So what's in the table: 9 point defects in crystals that contain platinum, with defect formation energy, maximum shift of a host atom and outward shift of the neighbours for each, worked out using SevenNet-0 in SevenNet.

<table>
<tr><th>crystal</th><th>crystal structure</th><th>defect</th><th>defect formation energy (eV)</th><th>max. shift of a host atom (Å)</th><th>mean outward shift of neighbours (Å)</th></tr>
<tr><td>Hf2AlPt2Sb</td><td>I-42d</td><td>Hf-on-Pt antisite, cell of 24 atoms</td><td>4.475</td><td>0.322</td><td>0.125</td></tr>
<tr><td>InAgPt3O8</td><td>R3m</td><td>O vacancy (site 2 of 4), cell of 25 atoms</td><td>2.001</td><td>0.035</td><td>−0.026</td></tr>
<tr><td>PtS2</td><td>–</td><td>S-on-Pt antisite, sheet, cell of 36 atoms</td><td>1.548</td><td>0.064</td><td>0.037</td></tr>
<tr><td>PtSi</td><td>Pnma</td><td>Pt vacancy, cell of 31 atoms</td><td>1.454</td><td>0.219</td><td>−0.090</td></tr>
<tr><td>AlPtMo6</td><td>Pm-3</td><td>Pt-on-Al antisite, cell of 32 atoms</td><td>0.341</td><td>0.023</td><td>0.001</td></tr>
<tr><td>FeNi6Pt</td><td>Fm-3m</td><td>Ni-on-Pt antisite, cell of 32 atoms</td><td>0.326</td><td>0.057</td><td>−0.057</td></tr>
<tr><td>Co2NiPt</td><td>P4/mmm</td><td>Co-on-Ni antisite, cell of 32 atoms</td><td>0.119</td><td>0.015</td><td>0.005</td></tr>
<tr><td>NiPtMo</td><td>Imm2</td><td>Pt-on-Ni antisite, cell of 27 atoms</td><td>−0.099</td><td>0.081</td><td>0.038</td></tr>
<tr><td>Sr2AgPtAs2</td><td>P-6m2</td><td>Pt-on-Ag antisite, cell of 24 atoms</td><td>−0.701</td><td>0.066</td><td>−0.066</td></tr>
</table>

The Hf-on-Pt antisite in Hf2AlPt2Sb has the largest maximum shift of a host atom here, 0.322 Å. At the other end is the Co-on-Ni antisite in Co2NiPt, with 0.015 Å. If you try to line up defect formation energy against maximum shift of a host atom here, no pattern really shows up. The defect energies are for neutral defects, with atoms exchanged with the pure elements.